### Volume per atom and density of crystals of space group Fd-3m: calculated values

Using MACE and MACE-MPA-0+D3(BJ), we determined the volume per atom and density of 19 crystals of space group Fd-3m. The table summarizes these results.

```
crystal	volume per atom (Å³)	density (g/cm³)
SiO2	17.2	1.936
CO2	10.3	2.360
GeO2	21.2	2.728
SnO2	29.8	2.797
Si3N4	8.4	3.981
SnS2	22.7	4.452
Sb2O3	17.6	5.507
Zr3N4	13.5	5.790
La2Si2O7	11.3	5.976
Ca2Ta2O7	13.1	6.373
Ge3N4	10.1	6.455
ScInN2	11.9	6.572
In2Ge2O7	10.7	6.845
Sr2Ta2O7	13.9	7.037
Ta2Zn2O7	12.3	7.415
Y2Hf2O7	13.0	7.492
Sn3N4	13.0	7.525
Ru2Bi2O7	12.6	8.740
Bi2O3	17.7	8.742
```

The calculations placed SnO2 at the top of the range in volume per atom, with 29.8 Å³, and Si3N4 at the bottom, with 8.4 Å³. The values gave no indication of a clear link between the volume per atom and the density. Density is given by the mean atomic mass divided by the volume per atom. When the mass is in u and the volume in Å³, multiplication by 1.6605 yields the density in g/cm³. The crystals Sb2O3 and Bi2O3 had nearly the same volume per atom (17.6 Å³ and 17.7 Å³) but clearly different values of density (5.507 g/cm³ and 8.742 g/cm³). Along the series Si3N4 8.4 Å³, Ge3N4 10.1 Å³, Sn3N4 13.0 Å³, in which one element was replaced by the next one down its group, the volume per atom rose at every step.